This table contains calculated values of the density and volume per atom for 11 crystals of space group Cm. The calculations were made with PBEsol in VASP. The mean atomic mass is not a calculated result but follows from the formula.

```
crystal	density (g/cm³)	mean atomic mass (u)	volume per atom (Å³)
ScAl2B5N8	3.5	16.56	7.86
CrHO2	4.3	21.25	8.29
AlB3PN3	2.8	16.55	9.87
Sc2GaN3	4.4	33.61	12.56
Si9Sn	2.9	37.15	21.27
Ga6SbAs5	5.4	76.23	23.61
In3Ag5S4	5.6	84.34	24.97
BaSr2CdSiGe4	5.4	82.62	25.31
Si3Sn4Pb	5.4	95.79	29.44
Ge2Bi2Te4Se	7.0	128.07	30.47
ZnHg3Te4	7.4	147.19	32.85
```

A volume per atom of 32.85 Å³ is calculated for ZnHg3Te4, the largest value in the table. The smallest, 7.86 Å³, belongs to ScAl2B5N8. The mean atomic mass mostly increases along with the volume per atom. AlB3PN3 does not follow this tendency. Compared with ScAl2B5N8, it has the larger volume per atom (9.87 Å³ against 7.86 Å³), but the lower mean atomic mass (16.55 u against 16.56 u).